# Crystals of space group F-43m that contain oxygen and their calculated lattice parameter a, band gap and electronic permittivity

For 10 crystals of space group F-43m that contain oxygen, we calculated the lattice parameter a, band gap and electronic permittivity with PBE, using VASP. The results are collected in the table below.

```
crystal	a (Å)	band gap (eV)	electronic relative permittivity
CsClO4	8.08	5.28	2.1
HfSnO4	8.96	3.67	2.3
HfTiO4	8.70	4.00	2.7
BaCaYAsO6	8.16	3.41	4.3
BaSrZrTiO6	8.18	2.36	5.5
KNaTaNbO6	8.01	1.84	5.8
CaHfMoO6	7.94	1.37	6.1
BaHfMoO6	8.07	1.37	6.2
BaTiSnPbO6	8.15	2.72	6.2
SrHfTiSnO6	8.08	2.36	6.7
```

- The largest lattice parameter a in the table belongs to HfSnO4 (8.96 Å), and the smallest to CaHfMoO6 (7.94 Å).
- The lattice parameter a and the band gap broadly rise together: a larger lattice parameter a usually goes with a larger band gap.
- An example that departs from the trend is BaSrZrTiO6. Its lattice parameter a of 8.18 Å lies above the 8.08 Å of CsClO4, yet its band gap is smaller: 2.36 eV against 5.28 eV.
- CsClO4 and BaHfMoO6 have nearly the same lattice parameter a, 8.08 Å and 8.07 Å, but clearly different band gaps, 5.28 eV and 1.37 eV.